## Calculated volume per atom, density and minimum direct gap for crystals that contain lanthanum

For 7 crystals that contain lanthanum, the volume per atom, density and minimum direct gap were calculated with LDA using VASP. The values are given below.

| crystal | volume per atom (Å³) | density (g/cm³) | minimum direct gap (eV) |
|---|---|---|---|
| LaLuScAlO6 (R3) | 11.370 | 7.0 | 4.58 |
| La2AlBiO6 (Fm-3m) | 13.313 | 7.6 | 1.12 |
| Ba2LiLaTi4O12 (I4/mmm) | 11.701 | 5.7 | 1.87 |
| LaLuAl2O6 (P-3m1) | 11.899 | 6.5 | 3.90 |
| LaYAl2O6 (Imm2) | 10.222 | 6.1 | 4.07 |
| La2I3F3 (Amm2) | 27.297 | 5.4 | 1.96 |
| LaSc2AlO6 (R3) | 11.569 | 5.0 | 4.28 |

In terms of density, La2AlBiO6 comes out on top with 7.6 g/cm³, and LaSc2AlO6 at the bottom with 5.0 g/cm³. In this set of crystals, density and minimum direct gap do not appear to be related in any clear way. Calculations of this kind do not show whether all of these crystals can actually be made, and some of them exist only on paper.